Computed maximum zone-centre phonon frequency without LO shift and elastic constant C44 of crystals of two elements

For each of 11 crystals of two elements, the maximum zone-centre phonon frequency without LO shift and elastic constant C44 were calculated with PBEsol in VASP and entered in the table below.

| crystal | max. phonon at Γ, no LO shift (cm⁻¹) | C44 (GPa) |
|---|---|---|
| CsAu (CsCl type) | 60 | 10.79 |
| Cu5W (P6_322) | 241 | 34.92 |
| CoAg (NiAs type) | 233 | 42.57 |
| Al3Cu2 (P-3m1) | 355 | 49.77 |
| BeTe (zinc blende) | 472 | 50.23 |
| BeSe (zinc blende) | 509 | 66.97 |
| Ru3Si2 (P-3m1) | 377 | 76.38 |
| ThC (rock salt) | 222 | 78.38 |
| Ta2Si (I4/mcm) | 438 | 135.56 |
| WO2 (rutile) | 742 | 155.01 |
| Si3N4 (I-43d) | 921 | 210.54 |

The elastic constant C44 and the maximum zone-centre phonon frequency without LO shift broadly go together: crystals whose elastic constant C44 is higher mostly have a higher maximum zone-centre phonon frequency without LO shift. An exception is ThC: its elastic constant C44 is higher than that of Al3Cu2 (78.38 GPa against 49.77 GPa), yet its maximum zone-centre phonon frequency without LO shift is lower (222 cm⁻¹ against 355 cm⁻¹). Averaged over the 3 crystals that contain silicon, the elastic constant C44 is 140.83 GPa, against 61.08 GPa for the others. Si3N4 shows the highest elastic constant C44 in the table (210.54 GPa), CsAu the lowest (10.79 GPa).